Results for crystals that contain iron: density of states near the Fermi level, net spin moment per atom and degree of spin polarisation near the Fermi level

We look at 18 crystals that contain iron in this table. The density of states near the Fermi level, net spin moment per atom and degree of spin polarisation near the Fermi level were calculated with SCAN, using VASP 6.6.1. The crystal structures were relaxed beforehand with a different method, PBE. The column for mean atomic mass needs no calculation. The formula gives it directly.

```
crystal      structure  DOS within 0.2 eV of the Fermi level (states/eV per atom)  mean atomic mass (u)  net moment per atom (μB)  degree of spin polarisation (%)
ScFePd            Imma                                                       0.70                  69.1                      0.83                            25.08
BaSrFeBiSe6      F-43m                                                       0.51                  96.4                      0.42                            25.12
FeRhBiAs          P3m1                                                       0.69                 110.7                      0.72                            19.83
FePtIr6         P4/mmm                                                       1.04                 175.5                      0.37                            12.82
FeWSn2            P2_1                                                       0.52                 119.3                      0.58                            26.33
FeCo2Se4          C2/m                                                       0.40                  69.9                      0.50                            13.60
MnFe2Pd3        P4/mmm                                                       0.61                  81.0                      1.92                            59.48
Fe3GeS4O         P-6m2                                                       0.51                  42.7                      1.33                            86.29
ZrFePd            Imma                                                       0.85                  84.5                      0.64                            34.17
MnFeBi2O6           R3                                                       0.58                  62.5                      0.76                            55.38
Fe4C             Pm-3m                                                       0.65                  47.1                      2.08                            58.38
FeNiB2           I-4m2                                                       0.45                  34.0                      0.38                            12.54
MnFeCo2         P4/mmm                                                       0.39                  57.2                      2.30                            51.17
Fe2NiPt           P3m1                                                       0.90                  91.4                      1.73                            65.49
FeCoB2           I-4m2                                                       0.29                  34.1                      0.46                            34.64
FeAuSe2            R3m                                                       0.82                 102.7                      1.04                            48.68
Fe4CoNi2          R-3m                                                       0.82                  57.1                      2.14                            65.97
FeAgSeO            R3m                                                       0.67                  64.7                      1.08                            56.90
```

The highest degree of spin polarisation near the Fermi level belongs to Fe3GeS4O (86.29 %). The lowest degree of spin polarisation near the Fermi level belongs to FeNiB2 (12.54 %). Crystals with a higher degree of spin polarisation near the Fermi level tend to have a larger net spin moment per atom as well. Compare Fe3GeS4O with MnFeCo2. The degree of spin polarisation near the Fermi level is 86.29 % for Fe3GeS4O and 51.17 % for MnFeCo2. By the tendency, you would expect the opposite of what we find: the net spin moment per atom of Fe3GeS4O is smaller, 1.33 μB against 2.30 μB. The 3 crystals that contain oxygen have a mean degree of spin polarisation near the Fermi level of 66.19 %. For the others the mean is 36.89 %.